# Values of minimum direct gaps for crystals of three elements

Calculations with optB88-vdW in Quantum ESPRESSO gave minimum direct gaps for 11 crystals of three elements. The table collects the results. These calculations start from structures relaxed with PBEsol. The column of mean atomic mass needs no calculation. The formula fixes it.

```
crystal   structure  mean atomic mass (u)  minimum direct gap (eV)
ZnCO3          R-3c                  25.1                     4.68
Li5BrCl4       Immm                  25.6                     5.76
SiGe3O8         R-3                  31.2                     1.67
HfTi3O8        Cmmm                  37.5                     2.13
Cs2SiF6       Fm-3m                  45.3                     7.18
LiTaO3          R3c                  47.2                     3.85
ZnWO4          P2/c                  52.2                     2.89
LaCO           C2/m                  55.6                     3.06
GaAl3As4       Pmm2                  56.3                     1.38
CdSn4S5          I4                  74.8                     0.28
InTlS2     P6_3/mmc                  95.8                     1.24
```

A higher mean atomic mass mostly goes with a smaller minimum direct gap. This is a tendency, not a strict rule. One exception is LiTaO3. Its mean atomic mass of 47.2 u exceeds the 31.2 u of SiGe3O8. Its minimum direct gap, 3.85 eV, is nevertheless larger than the 1.67 eV of SiGe3O8.